### Computed Debye temperature and density across crystals of three elements

The table below lists the Debye temperature and density of 13 crystals of three elements. All values were calculated with PBEsol in the unnamed code.

| crystal | elastic Debye temperature (K) | density (g/cm³) |
|---|---|---|
| K4Se5S (Cm) | 190.8 | 3.3 |
| Sc3AlN4 (P-6m2) | 654.3 | 3.7 |
| Ca5Br8Cl2 (P4/n) | 231.4 | 3.8 |
| TiSiO4 (I-4m2) | 764.0 | 3.9 |
| BaAl3Cu (I4mm) | 344.1 | 4.4 |
| MgVSe2 (C2/m) | 357.1 | 5.2 |
| MgHfSe3 (R-3) | 249.4 | 6.2 |
| NiRuSi2 (Pmn2_1) | 582.7 | 7.1 |
| Fe6Si2B (P-62m) | 570.3 | 7.1 |
| GaNi4Ge3 (Im-3m) | 245.8 | 8.8 |
| IrGeP (Pmn2_1) | 447.2 | 10.4 |
| Al2W3Mo3 (R32) | 451.4 | 12.3 |
| Ta6C2N (P312) | 438.0 | 15.5 |

Sorting by density does not put the Debye temperature values into any recognisable order.